**Calculated substitution energy and change in volume per atom for antimony-doped crystals**

Each row is one of 11 antimony-doped crystals. The columns hold the substitution energy and change in volume per atom. We calculated them in the unnamed code with r2SCAN.

```
crystal     crystal structure                      defect  substitution energy (eV)  change in volume (%)
SiGe                       P1  Sb-doped, cell of 48 atoms                     1.106                  0.93
Mg2Si2AsP3                 C2  Sb-doped, cell of 32 atoms                     1.147                  2.28
Ge15Sn                   P3m1  Sb-doped, cell of 48 atoms                     0.807                  1.43
GeSn                    P-3m1  Sb-doped, cell of 36 atoms                     0.144                  1.81
GaAs              zinc blende  Sb-doped, cell of 32 atoms                     2.789                  3.13
Mg2InAgS4               I-42m  Sb-doped, cell of 40 atoms                     5.203                  2.06
ScN                  P6_3/mmc  Sb-doped, cell of 32 atoms                     7.863                  7.12
ZnS                    P6_3mc  Sb-doped, cell of 32 atoms                     3.388                  2.52
CaP                     P-62m  Sb-doped, cell of 72 atoms                     0.806                  0.81
Si2Ge3Sn5                 R3m  Sb-doped, cell of 30 atoms                     0.286                  0.59
Ge3Sn                    P3m1  Sb-doped, cell of 36 atoms                     0.512                  1.64
```

Compare the substitution energy with the change in volume per atom. On the whole, a higher substitution energy comes with a larger change in volume per atom. Sb-doped SiGe and Sb-doped GeSn break the pattern. Sb-doped SiGe has the higher substitution energy, at 1.106 eV against 0.144 eV. Its change in volume per atom, 0.93 %, is smaller than the 1.81 % of Sb-doped GeSn.

The same happens with Sb-doped Mg2InAgS4 and Sb-doped GaAs. Sb-doped Mg2InAgS4 has a higher substitution energy than Sb-doped GaAs (5.203 eV vs. 2.789 eV). But the change in volume per atom of Sb-doped Mg2InAgS4 is smaller: 2.06 % vs. 3.13 %. The mean change in volume per atom is 1.28 % for the 5 crystals that contain germanium. It is 2.99 % for all the others. Of all crystals here, Sb-doped ScN has the largest change in volume per atom: 7.12 %. Sb-doped Si2Ge3Sn5 has the smallest change in volume per atom: 0.59 %. All defects here are neutral, and their energies refer to atoms exchanged with the pure elements.